### Calculated distance to the site's neighbours and change in volume per atom for point defects in crystals that contain rhodium

Collected here are 10 point defects in crystals that contain rhodium together with their distance to the site's neighbours and change in volume per atom, as calculated in SevenNet 0.13.0 with SevenNet-0.

```
crystal     crystal structure                      defect  mean distance to neighbours (Å)  change in volume (%)
CaRh2O4                spinel                     6.25% F                             2.40                 -4.38
PtRh                     R-3m                      25% Ni                             2.73                 -4.03
Al3Rh                  P4/mmm  Ni-doped, cell of 32 atoms                             2.67                 -0.76
Al2RhRu                P4/mmm                      25% Mn                             2.66                 -0.26
FeRh                CsCl type  Ir-doped, cell of 32 atoms                             2.61                 -0.10
RhSn2                  I4/mcm  In-doped, cell of 24 atoms                             3.26                 -0.09
Rh6Sn5B2                P-62m   C-doped, cell of 26 atoms                             2.14                  0.27
Al4CoRhRu2             P4/mmm                    12.5% Mo                             2.67                  0.60
CaRhO3                   Cmcm                     16.7% N                             1.86                  1.29
Ti3Rh5                   Pbam                    16.7% Hf                             2.85                  2.04
```

Knowing the change in volume per atom of one of these crystals tells us little about its distance to the site's neighbours.